### Computed density of states near the Fermi level and maximum atomic spin moment of films with (11-20) faces

Using Quantum ESPRESSO and PBE, the density of states near the Fermi level and maximum atomic spin moment were calculated for 7 films with (11-20) faces. The results are tabulated below.

| crystal | crystal structure | film | DOS within 0.2 eV of the Fermi level (states/eV per atom) | max. spin moment of an atom (μB) |
|---|---|---|---|---|
| CrNiTeSe(11-20) | – | 8 Å, Se at the surface | 0.74 | 3.070 |
| FeNiPt(11-20) | P3m1 | 4.0 Å | 1.15 | 2.986 |
| FeNi(11-20) | R-3m | 5.0 Å | 1.10 | 2.979 |
| CoRh(11-20) | WC type | 8.0 Å | 1.35 | 2.138 |
| Co2Pd(11-20) | CdI2 type | 5.3 Å | 1.07 | 1.998 |
| CoNiRu(11-20) | P3m1 | 3.9 Å | 1.61 | 1.889 |
| Ni3Ir(11-20) | R-3m | 5.2 Å | 2.13 | 0.737 |

The highest density of states near the Fermi level in the table belongs to Ni3Ir(11-20) (2.13 states/eV per atom), and the lowest to CrNiTeSe(11-20) (0.74 states/eV per atom). The maximum atomic spin moments and densities of states near the Fermi level broadly run against each other: where the maximum atomic spin moment is larger, the density of states near the Fermi level is mostly lower. One departure concerns FeNiPt(11-20) and Co2Pd(11-20). The maximum atomic spin moment is 2.986 μB for FeNiPt(11-20) and 1.998 μB for Co2Pd(11-20), while the density of states near the Fermi level is 1.15 states/eV per atom and 1.07 states/eV per atom respectively, so the density of states near the Fermi level of FeNiPt(11-20) is higher despite the larger maximum atomic spin moment.